**Crystals that contain magnesium, calculated bulk modulus, lattice thermal conductivity at 300 K, effective electron mass and shear modulus**

Below are bulk modulus, lattice thermal conductivity at 300 K, effective electron mass and shear modulus of 9 crystals that contain magnesium. We calculated them with VASP at the PBEsol level.

| crystal | structure | bulk modulus (GPa) | lattice thermal conductivity at 300 K (W/(m K)) | electron mass (mₑ) | shear modulus (GPa) |
|---|---|---|---|---|---|
| MgCdTe2 | P3m1 | 38.8 | 5 | 0.11 | 12 |
| MgCdTe2 | P-4m2 | 38.7 | 5 | 0.12 | 13 |
| MgCd2Se3 | P3m1 | 50.6 | 5 | 0.09 | 15 |
| MgCdSeS | P3m1 | 53.7 | 9 | 0.16 | 16 |
| Mg3ZnSe4 | P-43m | 51.6 | 12 | 0.16 | 17 |
| MgZn3Se4 | I-42m | 60.3 | 12 | 0.12 | 24 |
| BaMg2Sb2 | P-3m1 | 39.6 | 6 | 0.32 | 26 |
| MgBe3Se4 | P-43m | 69.5 | 27 | 0.41 | 34 |
| MgO | rock salt | 161.2 | 56 | 0.34 | 128 |

- On the whole, the lattice thermal conductivity at 300 K is higher in crystals whose shear modulus is higher.
- BaMg2Sb2 and Mg3ZnSe4 go against this tendency. BaMg2Sb2 has the higher shear modulus (26 GPa against 17 GPa), but its lattice thermal conductivity at 300 K is lower (6 W/(m K) against 12 W/(m K)).
- The highest shear modulus in the table belongs to MgO, at 128 GPa. The lowest belongs to MgCdTe2 (P3m1), at 12 GPa.
- The 4 crystals that contain cadmium have a mean shear modulus of 14 GPa. The others average 46 GPa.